For 10 crystals of space group P3m1 I computed the formation energy, minimum direct gap and mean nearest-neighbour distance using PBEsol as implemented in VASP. The values are collected below. Mean atomic masses follow from the formulas and are given here only for comparison.

| crystal | mean atomic mass (u) | formation energy (eV/atom) | minimum direct gap (eV) | mean nearest-neighbour distance (Å) |
|---|---|---|---|---|
| KLuCdH6 | 36.9 | −0.085 | 1.299 | 2.045 |
| NaSbTe2 | 100.0 | −0.271 | 0.425 | 2.881 |
| AlGa4InP6 | 50.5 | −0.379 | 0.954 | 2.367 |
| AlGa3AsP3 | 50.5 | −0.409 | 1.018 | 2.372 |
| ScInB4N6 | 23.9 | −0.509 | 0.171 | 1.629 |
| NaAgBrCl | 61.6 | −0.991 | 1.899 | 2.629 |
| Mg8Se3S5 | 37.0 | −1.333 | 2.585 | 2.466 |
| Si3SnO8 | 27.6 | −2.410 | 3.199 | 1.634 |
| YInO3 | 50.3 | −2.571 | 1.981 | 2.207 |
| SrTiO3 | 36.7 | −2.875 | 2.091 | 2.076 |

The mean nearest-neighbour distance ranges from 1.629 Å for ScInB4N6 to 2.881 Å for NaSbTe2. I see the mean nearest-neighbour distance and the mean atomic mass rising together in most cases: a crystal with a larger mean nearest-neighbour distance usually has a higher mean atomic mass. An exception I find is Mg8Se3S5, whose mean nearest-neighbour distance (2.466 Å) is larger than that of AlGa4InP6 (2.367 Å) while its mean atomic mass (37.0 u) is lower than that of AlGa4InP6 (50.5 u).